**Calculated effective hole mass and minimum direct gap of crystals that contain oxygen**

We look at the effective hole mass and minimum direct gap of 7 crystals that contain oxygen. The numbers are calculated, not measured. The method is r2SCAN, and the program is Quantum ESPRESSO. Structure relaxation was done separately, with LDA. Mean atomic mass needs no calculation of the crystal. The formula fixes it.

```
crystal	structure	hole mass (mₑ)	mean atomic mass (u)	minimum direct gap (eV)
Li2TaNbO6	R3	2.473	38.37	3.9
Ca5ZnO6	P-3m1	0.954	30.15	4.2
Mg5ZnO6	P-3m1	1.759	23.57	4.5
LaScAl2O6	R32	1.000	33.38	4.5
YAlO3	R-3	1.609	32.78	5.5
SiO2	rutile	1.225	20.03	6.3
Si2CO6	C2	2.774	18.24	7.3
```

Look at the mean atomic mass and the minimum direct gap side by side. Where the mean atomic mass is higher, the minimum direct gap is mostly smaller. Compare LaScAl2O6 with Ca5ZnO6. The mean atomic mass of LaScAl2O6 is higher, 33.38 u against 30.15 u. But the minimum direct gap of LaScAl2O6 is larger, 4.5 eV against 4.2 eV. The largest minimum direct gap in the table is that of Si2CO6. The smallest is that of Li2TaNbO6.